Computed distance to the site's neighbours, density of states near the Fermi level, maximum atomic spin moment and change in volume per atom of selected point defects in crystals that contain vanadium

For 12 point defects in crystals that contain vanadium, distance to the site's neighbours, density of states near the Fermi level, maximum atomic spin moment and change in volume per atom were computed at the PBEsol level using VASP 6.6.1 and are summarized in the table.

| crystal | crystal structure | defect | mean distance to neighbours (Å) | DOS within 0.4 eV of the Fermi level (states/eV per atom) | max. spin moment of an atom (μB) | change in volume (%) |
|---|---|---|---|---|---|---|
| TaVO4 | Cmmm | 25% Cl | 2.4741 | 0.436 | 2.2 | 18.9 |
| VBO3 | R-3c | Ti-doped, cell of 40 atoms | 2.0013 | 0.429 | 2.0 | 0.7 |
| Li2HfVO4 | P4/mmm | 12.5% Ag | 2.3017 | 0.260 | 1.8 | 2.7 |
| TiVO4 | Cmmm | 12.5% Cl | 2.3735 | 0.453 | 1.5 | 11.9 |
| VO2 | P4_2/mnm | 12.5% W | 1.9281 | 0.496 | 1.3 | 3.0 |
| V2Al3As3 | R32 | 8.33% Mg | 2.9270 | 0.626 | 1.2 | 0.8 |
| HfTiV2O8 | Immm | 4.17% N | 1.9879 | 0.328 | 1.2 | 2.2 |
| VFeN2 | P-4m2 | Cr-doped, cell of 32 atoms | 1.8445 | 0.813 | 1.1 | −0.5 |
| Rb2KVF6 | Fm-3m | 16.7% O | 1.6511 | 0.075 | 1.0 | −1.3 |
| VAl3 | I4/mmm | 11.1% Cr | 2.7266 | 0.316 | 0.7 | −0.4 |
| VPbO3 | P4mm | 16.7% N | 1.6557 | 0.414 | 0.5 | −5.5 |
| V3Al | Pm-3n | Cd-doped, cell of 32 atoms | 2.7468 | 1.425 | 0.0 | 1.0 |

Among the listed crystals, maximum atomic spin moment is largest for TaVO4 with 25% Cl (2.2 μB) and smallest for Cd-doped V3Al (0.0 μB). A larger change in volume per atom is mostly accompanied by a larger maximum atomic spin moment. Compared with Cr-doped VFeN2, Cd-doped V3Al has a larger change in volume per atom (1.0 % against −0.5 %), while its maximum atomic spin moment is smaller (0.0 μB against 1.1 μB). The maximum atomic spin moment averages 0.6 μB over the 3 entries that contain aluminium and 1.4 μB over all other entries.